**Mean nearest-neighbour distance and formation energy across crystals of two elements**

Here we give the mean nearest-neighbour distance and formation energy for 9 crystals of two elements. These are calculated values, obtained with PBE in the unnamed code.

| crystal | mean nearest-neighbour distance (Å) | formation energy (eV/atom) |
|---|---|---|
| SiO2 (P6_422) | 1.6228 | −2.77 |
| LaC2 (I4/mmm) | 1.7432 | −0.25 |
| Si7Ge3 (Imm2) | 2.3795 | 0.02 |
| Si7Sn (P-43m) | 2.4134 | 0.08 |
| Ni7Sn4 (P-6m2) | 2.5198 | −0.17 |
| VZn3 (Cu3Au type) | 2.7041 | −0.05 |
| PtRh (P4/mmm) | 2.7556 | −0.02 |
| SrS (rock salt) | 3.0284 | −2.17 |
| Bi5Sb3 (R3m) | 3.0366 | 0.00 |

The mean nearest-neighbour distance ranges from 1.6228 Å for SiO2 to 3.0366 Å for Bi5Sb3. The mean nearest-neighbour distance and the formation energy appear to vary independently here.